For 9 crystals of space group P6_3/mmc we calculated the Young's modulus and elastic constant C13 with PET-OMat-S, using UPET. The results are collected in the table below.

| crystal | Young's modulus (GPa) | C13 (GPa) |
|---|---|---|
| CrMoC2 | 582.3 | 226 |
| MgCrN2 | 441.4 | 74 |
| TaAl2C2 | 198.2 | 93 |
| Ti2SnB | 188.5 | 54 |
| Ni3Pd | 162.6 | 126 |
| Pt5B4 | 105.1 | 226 |
| YTi2N | 86.2 | 37 |
| Li3As | 71.7 | 1 |
| Na3Sb | 27.3 | 4 |

In general, the Young's modulus tends to be higher where the elastic constant C13 is higher. The comparison of Pt5B4 with MgCrN2 runs counter to this trend. Although Pt5B4 has the higher elastic constant C13 of the two (226 GPa against 74 GPa), its Young's modulus is lower (105.1 GPa against 441.4 GPa).